Mean nearest-neighbour distance and formation energy of crystals that contain molybdenum

The mean nearest-neighbour distance and formation energy listed here for 9 crystals that contain molybdenum are calculated values. We obtained them with MACE-MPA-0 in MACE 0.3.16. Keep in mind that the mean atomic mass is fixed by the formula alone and is not a calculated result.

| crystal | structure | mean atomic mass (u) | mean nearest-neighbour distance (Å) | formation energy (eV/atom) |
|---|---|---|---|---|
| HfMo3N4 | P2/m | 65 | 2.20 | −0.587 |
| Mo3Sn | Pm-3n | 102 | 2.63 | 0.044 |
| Cr7MoN8 | Cm | 36 | 2.02 | −0.460 |
| HfMoN2 | P4/nmm | 76 | 2.15 | −1.046 |
| MoAs | P6_3/mmc | 85 | 2.54 | −0.203 |
| WMo3 | R-3m | 118 | 2.73 | 0.001 |
| TiMo3C2N2 | P-3m1 | 48 | 2.17 | −0.449 |
| AlNiRuMo | P4mm | 71 | 2.56 | −0.311 |
| CrMoN2 | P4/mmm | 44 | 2.11 | −0.264 |

Across the table, a higher formation energy tends to go with a larger mean nearest-neighbour distance. CrMoN2 and HfMo3N4 go against this tendency. CrMoN2 has the higher formation energy of the two (−0.264 eV/atom against −0.587 eV/atom), yet its mean nearest-neighbour distance (2.11 Å) is smaller than that of HfMo3N4 (2.20 Å). The mean formation energy is −0.561 eV/atom among the 5 crystals that contain nitrogen and −0.117 eV/atom among the others. Mo3Sn has the highest formation energy in the table, at 0.044 eV/atom. The lowest formation energy belongs to HfMoN2, at −1.046 eV/atom.